For 16 crystals that contain manganese, the longitudinal speed of sound, maximum zone-centre phonon frequency without LO shift, elastic constant C12 and transverse speed of sound were calculated with PET-OMat-S using UPET, and the results are collected in the table below.

\begin{tabular}{lrrrr}
\hline
crystal & longitudinal speed of sound (km/s) & max. phonon at Γ, no LO shift (cm⁻¹) & C12 (GPa) & transverse speed of sound (km/s) \\
\hline
MnFePt6 (Fm-3m) & 4.157 & 205 & 170.6 & 2.076 \\
Li2V3MnO8 (R3m) & 6.425 & 629 & 116.3 & 2.959 \\
LaMnRuSi2 (I-4m2) & 5.594 & 357 & 81.0 & 3.233 \\
TiVMnCo (P4mm) & 6.402 & 348 & 122.5 & 3.328 \\
Mn3Ru3AsP2 (P-6) & 5.775 & 393 & 124.9 & 3.045 \\
LaMn4In8 (I4/mmm) & 5.176 & 231 & 129.6 & 2.335 \\
Mn6AlSn (P-6m2) & 4.737 & 302 & 61.3 & 2.738 \\
MgMnF6 (Fm-3m) & 6.777 & 638 & 23.8 & 3.756 \\
ScZrMnCo (P4mm) & 5.016 & 246 & 79.8 & 2.731 \\
MnIr3N (Pm-3m) & 4.540 & 262 & 164.3 & 2.186 \\
MnCoNi3Pd3 (P-4m2) & 5.031 & 247 & 139.6 & 2.664 \\
Mn2FeNi (P4/mmm) & 5.240 & 274 & 32.0 & 3.687 \\
MnCrTe2 (P4/mmm) & 3.703 & 163 & 47.6 & 2.055 \\
CaMnF6 (Fm-3m) & 6.141 & 608 & 12.5 & 3.238 \\
MnCdTe2 (P-3m1) & 3.055 & 143 & 38.4 & 1.253 \\
Mn6Cd2CN (P4/mmm) & 4.211 & 568 & 75.2 & 2.085 \\
\hline
\end{tabular}

A tendency can be observed for the maximum zone-centre phonon frequency without LO shift to be higher in crystals whose longitudinal speed of sound is higher, though not without exceptions. LaMn4In8 departs from this tendency: its longitudinal speed of sound is higher than that of Mn6Cd2CN (5.176 km/s against 4.211 km/s), yet its maximum zone-centre phonon frequency without LO shift is lower (231 cm⁻¹ against 568 cm⁻¹). Among these crystals, the maximum zone-centre phonon frequency without LO shift is highest for MgMnF6 (638 cm⁻¹) and lowest for MnCdTe2 (143 cm⁻¹). A similar longitudinal speed of sound, 4.157 km/s for MnFePt6 and 4.211 km/s for Mn6Cd2CN, does not imply a similar maximum zone-centre phonon frequency without LO shift: the values are 205 cm⁻¹ and 568 cm⁻¹.